# Table of density of states near the Fermi level and elastic constant C12 for crystals of the Cu3Au type that contain platinum

The values of density of states near the Fermi level and elastic constant C12 shown here for 7 crystals of the Cu3Au type that contain platinum come from r2SCAN calculations carried out in VASP. The mean atomic mass was worked out from the formula of each crystal, not from the calculations.

| crystal | mean atomic mass (u) | DOS within 0.2 eV of the Fermi level (states/eV per atom) | C12 (GPa) |
|---|---|---|---|
| Pt3Pb | 198.11 | 0.262 | 171.8 |
| Pt3Sn | 175.99 | 0.277 | 185.8 |
| InPt3 | 175.01 | 0.730 | 187.2 |
| Pt3Ge | 164.47 | 0.362 | 201.0 |
| TiPt3 | 158.28 | 0.350 | 201.9 |
| AlPt3 | 153.06 | 0.653 | 197.5 |
| PtRu3 | 124.57 | 0.972 | 220.6 |

Crystals with a higher mean atomic mass mostly show a lower elastic constant C12, with some exceptions. One exception is Pt3Ge against AlPt3: Pt3Ge has the higher mean atomic mass (164.47 u against 153.06 u), yet its elastic constant C12 is higher, at 201.0 GPa compared with 197.5 GPa.

Of all the entries, PtRu3 comes out with the highest elastic constant C12 (220.6 GPa) and Pt3Pb with the lowest elastic constant C12 (171.8 GPa). In Pt3Ge 201.0 GPa, Pt3Sn 185.8 GPa, Pt3Pb 171.8 GPa, where only one element moves down its group of the periodic table, the elastic constant C12 goes down each time.